**Crystals of space group P3m1: density, mean nearest-neighbour distance and formation energy**

Below are PBE+D3(BJ) results for 9 crystals of space group P3m1. The calculations were run in VASP and give the density, mean nearest-neighbour distance and formation energy of each crystal.

| crystal | density (g/cm³) | mean nearest-neighbour distance (Å) | formation energy (eV/atom) |
|---|---|---|---|
| WSnTe3Se | 8.343 | 2.9285 | -0.0841 |
| AlCuBi2Se5 | 6.987 | 2.6592 | -0.3724 |
| ZnPbSeS | 6.311 | 2.5532 | -0.4838 |
| TiSn3Se5S3 | 5.298 | 2.6167 | -0.5921 |
| TiSnTeSe3 | 5.974 | 2.6685 | -0.6203 |
| Mo3SnSe3S5 | 5.776 | 2.4912 | -0.6261 |
| Al4TeSeS2 | 3.241 | 2.4385 | -0.6385 |
| MgCdSeS | 4.060 | 2.5176 | -0.9840 |
| ZrHf4TeSe9 | 7.389 | 2.6828 | -1.2846 |

The density generally increases with the mean nearest-neighbour distance. This holds for most, though not necessarily all, of the crystals. An example against the trend is TiSn3Se5S3. Its mean nearest-neighbour distance of 2.6167 Å exceeds the 2.5532 Å of ZnPbSeS. Its density of 5.298 g/cm³ is nonetheless lower than that of ZnPbSeS, which is 6.311 g/cm³. Splitting the table helps here. The 5 crystals that contain sulfur average 4.937 g/cm³ in density, and the rest average 7.173 g/cm³.